### Maximum gap near the Fermi level and defect formation energy: values for point defects in crystals that contain gallium

This table collects calculated maximum gap near the Fermi level and defect formation energy for 9 point defects in crystals that contain gallium. All values come from PBE calculations carried out in Quantum ESPRESSO 7.5.

| crystal | crystal structure | defect | max. gap near the Fermi level (eV) | defect formation energy (eV) |
|---|---|---|---|---|
| AlGaIn2N4 | Cm | In-on-Ga antisite (site 1 of 2), cell of 32 atoms | 0.578 | 0.9 |
| ScAlGaN3 | Imm2 | N vacancy (site 2 of 3), cell of 29 atoms | 1.085 | 3.2 |
| AlGa3O6 | R3 | Al-on-Ga antisite (site 1 of 3), cell of 40 atoms | 3.110 | -2.8 |
| AlGa2InO6 | Cm | Al-on-Ga antisite (4-fold site), cell of 30 atoms | 1.724 | -2.5 |
| Al3GaO6 | Cm | O vacancy (site 2 of 6), cell of 29 atoms | 3.112 | 5.3 |
| GaP | R-3m | P-on-Ga antisite, cell of 28 atoms | 0.425 | 2.7 |
| Al3Ga2InAs6 | Cm | O interstitial, cell of 25 atoms | 0.702 | -1.5 |
| AlGa4InN6 | P3m1 | N vacancy (site 2 of 6), cell of 35 atoms | 1.009 | 3.5 |
| AlGa2In3P6 | P3m1 | Al-on-In antisite (site 3 of 3), cell of 36 atoms | 0.801 | -0.9 |

No consistent connection between the maximum gap near the Fermi level and the defect formation energy can be seen among these crystals. The maximum gap near the Fermi level ranges from 0.425 eV for the P-on-Ga antisite in GaP to 3.112 eV for the O vacancy in Al3GaO6.

The defects considered carry no charge, and their energies assume atoms are exchanged with the pure elements.